**Crystals of space group P4/mmm that contain ruthenium: Poisson's ratio and linear thermal expansion coefficient at 300 K**

This table lists Poisson's ratio and linear thermal expansion coefficient at 300 K for 13 crystals of space group P4/mmm that contain ruthenium, all calculated with PBEsol in VASP.

| crystal | Poisson's ratio | linear thermal expansion at 300 K (×10⁻⁶/K) |
|---|---|---|
| Al3Cu2Ru | 0.2675 | 12.2 |
| Ga2CoRu | 0.3003 | 11.4 |
| Sc2CuRu | 0.3077 | 10.5 |
| Ti2AlRu | 0.3489 | 10.2 |
| AgRu3 | 0.2982 | 10.1 |
| TiRu6Mo | 0.2907 | 8.1 |
| ScTiRu2 | 0.2993 | 7.9 |
| PtRu | 0.2757 | 7.7 |
| Al2RuOs | 0.2828 | 7.6 |
| Ti2BeRu | 0.2898 | 7.6 |
| TiRu2Si | 0.2768 | 7.0 |
| Ti2RuMo | 0.3267 | 7.0 |
| NbAlRu2 | 0.2867 | 6.6 |

If you try to line up Poisson's ratio against linear thermal expansion coefficient at 300 K here, no pattern really shows up. Ga2CoRu and ScTiRu2 have nearly the same Poisson's ratio, 0.3003 and 0.2993, but their linear thermal expansion coefficient at 300 K differs clearly: 11.4 ×10⁻⁶/K against 7.9 ×10⁻⁶/K.